Below are density and mean nearest-neighbour distance of 16 crystals that contain platinum. None of the values is measured. They were computed in VASP with PBE. Mean atomic mass is derived from the formula. It is not an output of the calculations. PBE tends to give slightly larger volumes than measured. The densities are correspondingly slightly too low.

```
crystal      structure  mean atomic mass (u)  density (g/cm³)  mean nearest-neighbour distance (Å)
MgZnPt6O8         Pm-3                 86.76            11.94                               2.1100
Na3PtO2       P4_2/mnm                 49.34             4.76                               2.1751
Co3PtSi3Ge          Pm                 66.10             8.44                               2.3150
CoPtSiGe        Pmc2_1                 88.68            10.31                               2.3287
CoNiPtSi6         Imm2                 53.47             6.30                               2.3479
Co2NiPt           Pmmm                 92.91            12.58                               2.4661
Fe4CoNi2Pt        P4mm                 74.35            10.11                               2.4905
Co4NiCu5Pt2       Pmm2                 83.53            11.26                               2.5220
MnNi6Pt         P4/mmm                 75.27            10.59                               2.5320
Al4CoCu2Pt        Pmm2                 61.13             7.63                               2.5499
InPt5P          P4/mmm                160.17            16.48                               2.5611
FeNiPdPt          Cmmm                104.01            12.62                               2.6018
Co2NiPdPt2        C2/m                112.19            13.93                               2.6316
YNbZnPt             Pm                110.57             9.39                               2.6991
ZnAl3Pt12       P4/mmm                155.46            17.14                               2.7537
ScPt         CsCl type                120.02            11.03                               2.8632
```

The trend is positive. A higher mean atomic mass usually comes with a higher density. Not every pair fits. For YNbZnPt, the mean atomic mass is 110.57 u, higher than the 83.53 u of Co4NiCu5Pt2. Its density of 9.39 g/cm³ is lower than the 11.26 g/cm³ of Co4NiCu5Pt2. YNbZnPt is the less dense crystal. Its mean atomic mass is higher than that of Co4NiCu5Pt2. The cause is volume. YNbZnPt has 19.544 Å³ per atom, Co4NiCu5Pt2 only 12.313 Å³. Density follows from mean atomic mass over volume per atom.